Calculated mean nearest-neighbour distance, Fermi velocity and density (method r2SCAN, code unnamed) are tabulated for 13 crystals that contain zirconium. Synthesisability is outside the scope of these calculations, and some entries are hypothetical.

\begin{tabular}{lrrrr}
\hline
crystal & structure & mean nearest-neighbour distance (Å) & mean Fermi velocity (×10⁵ m/s) & density (g/cm³) \\
\hline
CaZrSi2 & Amm2 & 2.64 & 4.46 & 3.882 \\
ZrTiSiN & R3m & 2.29 & 4.81 & 5.342 \\
ZrSi & Cmcm & 2.59 & 5.04 & 5.623 \\
ScZrN2 & R-3m & 2.27 & 8.16 & 5.822 \\
Zr2TiZn & P4/mmm & 2.94 & 2.77 & 6.286 \\
ZrCrN2 & P4/mmm & 2.21 & 6.01 & 6.523 \\
ZrC & NiAs type & 2.35 & 6.72 & 6.573 \\
Zr3Sn & I4/mmm & 3.08 & 3.52 & 7.215 \\
ZrAlCuAg & P4mm & 2.68 & 4.74 & 7.287 \\
Zr3Ag & Cu3Au type & 3.11 & 2.71 & 7.445 \\
ZrHfSiB & P4/mmm & 2.56 & 7.18 & 7.571 \\
ZrNbN2 & P-6m2 & 2.23 & 4.26 & 7.797 \\
ZrHf & WC type & 3.16 & 3.71 & 9.766 \\
\hline
\end{tabular}

In the table, ZrCrN2 has the smallest mean nearest-neighbour distance, 2.21 Å, and ZrHf the largest, 3.16 Å. A higher Fermi velocity mostly goes with a smaller mean nearest-neighbour distance. ZrSi and ZrNbN2 do not follow this: ZrSi has the higher Fermi velocity (5.04 ×10⁵ m/s against 4.26 ×10⁵ m/s), but its mean nearest-neighbour distance is larger (2.59 Å against 2.23 Å).